# Volume per atom, formation energy and density of crystals of three elements

For 10 crystals of three elements I give here the volume per atom, formation energy and density. The values come from my own calculations with r2SCAN, run in the unnamed code. Unlike the other columns, the mean atomic mass comes from the formula and not from any calculation.

```
crystal	volume per atom (Å³)	formation energy (eV/atom)	density (g/cm³)	mean atomic mass (u)
Zr3Al3C5 (P6_3/mmc)	12.20	-0.744	5.13	37.70
Y3InO6 (Pc)	13.62	-3.310	5.82	47.75
NbGaO4 (P2/c)	10.60	-2.567	5.92	37.77
Zr4AlN3 (P6_3/mmc)	14.21	-1.592	6.34	54.24
LiNiCu2 (P4/mmm)	11.12	0.032	7.20	48.18
NiPdO2 (R-3m)	10.56	-0.834	7.75	49.28
Zn2Ge2Pb (I4/mmm)	20.27	0.149	7.92	96.64
Ni6Sn2B (P-62m)	12.30	-0.129	9.01	66.71
NiCu2Sn (F-43m)	13.45	-0.008	9.40	76.12
InAu6Bi5 (R32)	25.17	-0.055	12.87	195.13
```

I see a general tendency for the volume per atom to be larger in crystals whose mean atomic mass is higher. NiPdO2 has a higher mean atomic mass than Zr3Al3C5 (49.28 u against 37.70 u), yet its volume per atom is smaller: 10.56 Å³ against 12.20 Å³. Likewise, Ni6Sn2B runs against the tendency when set beside Y3InO6: its mean atomic mass is higher (66.71 u against 47.75 u), while its volume per atom is smaller (12.30 Å³ against 13.62 Å³).